This entry collects band gap and effective hole mass for 12 crystals of space group R3. The values come from PBE calculations carried out in VASP.

| crystal | band gap (eV) | hole mass (mₑ) |
|---|---|---|
| Al3In3WO12 | 2.6 | 5.83 |
| Li4Ta3NbO12 | 3.6 | 2.77 |
| LuGa2InO6 | 2.2 | 1.97 |
| YCr2BiO6 | 0.9 | 1.48 |
| LuScO3 | 4.3 | 1.32 |
| Si5SnC6 | 2.4 | 0.63 |
| Mg2ZrHfS6 | 1.7 | 0.56 |
| Mg5ZnSe6 | 2.3 | 0.49 |
| AlGa5N6 | 2.1 | 0.45 |
| AlGa5P6 | 1.4 | 0.27 |
| Ga7Sb3P4 | 0.6 | 0.10 |
| AlGa5As6 | 0.4 | 0.08 |

There is a broad tendency for the band gap and the effective hole mass to rise together, with some exceptions. The tendency does not hold for Mg5ZnSe6 and YCr2BiO6. Although Mg5ZnSe6 has a larger band gap (2.3 eV, against 0.9 eV for YCr2BiO6), its effective hole mass of 0.49 mₑ is smaller than the 1.48 mₑ of YCr2BiO6. The 5 crystals that contain oxygen have a mean effective hole mass of 2.67 mₑ. For the remainder the mean is 0.37 mₑ. PBE tends to give band gaps below the measured values. Some of the crystals here exist only on paper, and calculations of this sort cannot show which of them can be made.